Computed band gaps for crystals of space group P-4m2 that contain oxygen

For 14 crystals of space group P-4m2 that contain oxygen, the table gives the band gaps. These are calculated values, obtained with LDA in GPAW. Structure relaxation had been done separately, with PBEsol. Note that the mean atomic mass comes from the formula alone, not from the calculations.

| crystal | band gap (eV) | mean atomic mass (u) |
|---|---|---|
| NbAlO4 | 2.22 | 30.6 |
| ZrTiO4 | 2.35 | 33.8 |
| YNbO4 | 1.48 | 41.0 |
| ZrNbO4 | 0.00 | 41.4 |
| NbInO4 | 1.98 | 45.3 |
| ScTaO4 | 2.45 | 48.3 |
| Zr3HfO8 | 4.04 | 48.3 |
| LaNbO4 | 1.32 | 49.3 |
| Hf4Si2GeSnO16 | 3.63 | 50.7 |
| LuNbO4 | 1.26 | 55.3 |
| ZrHfO4 | 4.18 | 55.6 |
| YTaO4 | 2.26 | 55.6 |
| ZrHf3O8 | 4.11 | 62.9 |
| BiSbO4 | 0.00 | 65.8 |

Sorting the crystals by band gap does not put them in any recognizable order of mean atomic mass. Band gaps calculated with LDA are usually smaller than measured ones.